For each of 13 crystals of space group Cmm2, the table records the density, volume per atom and formation energy as calculated with MACE-MPA-0 in MACE 0.3.16.

\begin{tabular}{lrrr}
\hline
crystal & density (g/cm³) & volume per atom (Å³) & formation energy (eV/atom) \\
\hline
HfSiSn2O8 & 7.0 & 11.30 & -2.4557 \\
AlIn3Sb2P2 & 4.8 & 29.35 & -0.1888 \\
Zr2Ta5NbSi4 & 10.6 & 16.89 & -0.6077 \\
ZrCo3Ni3Si6 & 6.5 & 12.10 & -0.5832 \\
Rb2K2SeS4 & 2.5 & 34.06 & -0.6727 \\
NbIr2RuO8 & 8.6 & 11.40 & -1.4102 \\
Al7CoCu4Ir4 & 9.8 & 13.47 & -0.5391 \\
ZrSiSn2O8 & 5.8 & 11.50 & -2.3800 \\
ZrSi2GeO8 & 5.0 & 9.65 & -2.5825 \\
TiSiSn2O8 & 5.6 & 10.81 & -2.3373 \\
Hf2TiNbSe8 & 6.2 & 25.19 & -0.9765 \\
Cu3AsSe2S2 & 5.0 & 20.39 & -0.1713 \\
TaAu3Te2S2 & 8.0 & 28.44 & -0.2957 \\
\hline
\end{tabular}

Of the crystals listed, Cu3AsSe2S2 has the highest formation energy, at -0.1713 eV/atom, and ZrSi2GeO8 the lowest, at -2.5825 eV/atom. Crystals with a higher formation energy tend to have a larger volume per atom as well, although the relation is not strict. One exception is Cu3AsSe2S2: its formation energy of -0.1713 eV/atom is higher than the -0.6727 eV/atom of Rb2K2SeS4, but its volume per atom, 20.39 Å³, is smaller than that of Rb2K2SeS4, 34.06 Å³. A further exception is found in ZrCo3Ni3Si6 and Hf2TiNbSe8. Although the formation energy of ZrCo3Ni3Si6 is higher, at -0.5832 eV/atom compared with -0.9765 eV/atom, its volume per atom (12.10 Å³) is smaller than that of Hf2TiNbSe8 (25.19 Å³). Descending a group in one element gives the series TiSiSn2O8 -2.3373 eV/atom, ZrSiSn2O8 -2.3800 eV/atom, HfSiSn2O8 -2.4557 eV/atom, and the formation energy falls at every step.

Such calculations leave open whether each of these crystals can be made, and some of them exist only on paper.